Computed minimum direct gaps for crystals of space group Cm

The table lists the calculated minimum direct gaps of 12 crystals of space group Cm, obtained with HSE06@PBE in GPAW 26.7.0. Prior to these calculations, the structures were relaxed with r2SCAN. The mean atomic mass is not computed but derived from the chemical formula.

| crystal | mean atomic mass (u) | minimum direct gap (eV) |
|---|---|---|
| MgSiGeSnN4 | 37.47 | 2.471 |
| HfSi2Ge4SnO16 | 37.49 | 4.027 |
| TaNbAl2O8 | 37.98 | 5.946 |
| MgZnCd2S4 | 55.34 | 2.629 |
| YGaIn2N4 | 55.54 | 1.493 |
| Al6GaSbAs6 | 57.35 | 1.724 |
| GaIn3P4 | 67.26 | 1.312 |
| Al2In3As3P2 | 68.51 | 1.535 |
| Be5HgTe6 | 84.27 | 2.680 |
| Cd3HgSe2S2 | 94.99 | 1.157 |
| Ge4SnTe5 | 104.72 | 0.784 |
| Ge2PbTe2Se | 114.44 | 0.909 |

Of all entries, TaNbAl2O8 has the largest minimum direct gap and Ge4SnTe5 the smallest minimum direct gap, with 5.946 eV and 0.784 eV. Crystals with a larger minimum direct gap tend to have a lower mean atomic mass. Against this tendency, Be5HgTe6 has a larger minimum direct gap than YGaIn2N4 (2.680 eV and 1.493 eV) and still a higher mean atomic mass (84.27 u and 55.54 u).